For 9 crystals of space group I4/mmm that contain silicon, we calculated the lattice parameter a and c-axis Drude plasma energy with PBEsol in the unnamed code, and the results are listed in the table.

```
crystal	a (Å)	c-axis Drude plasma energy (eV)
VSi2	3.111	4.3
NbSi2	3.255	4.7
TaSi2	3.256	4.9
W2Si3	3.149	4.9
LaNi2Si2	4.072	5.2
HfCo2Si2	3.689	5.7
YNi2Si2	3.926	5.9
Cu3Si	3.591	6.4
Pt2Si	3.929	9.2
```

The highest c-axis Drude plasma energy in the table belongs to Pt2Si, at 9.2 eV, and the lowest to VSi2, at 4.3 eV. In most cases, going to a crystal with a higher c-axis Drude plasma energy also brings a larger lattice parameter a. The tendency does not hold everywhere. Take Cu3Si and LaNi2Si2: Cu3Si has the higher c-axis Drude plasma energy, 6.4 eV against 5.2 eV, but its lattice parameter a of 3.591 Å is smaller than the 4.072 Å of LaNi2Si2. Going down a group changes one element at a time in VSi2 4.3 eV, NbSi2 4.7 eV, TaSi2 4.9 eV, and the c-axis Drude plasma energy increases at every step.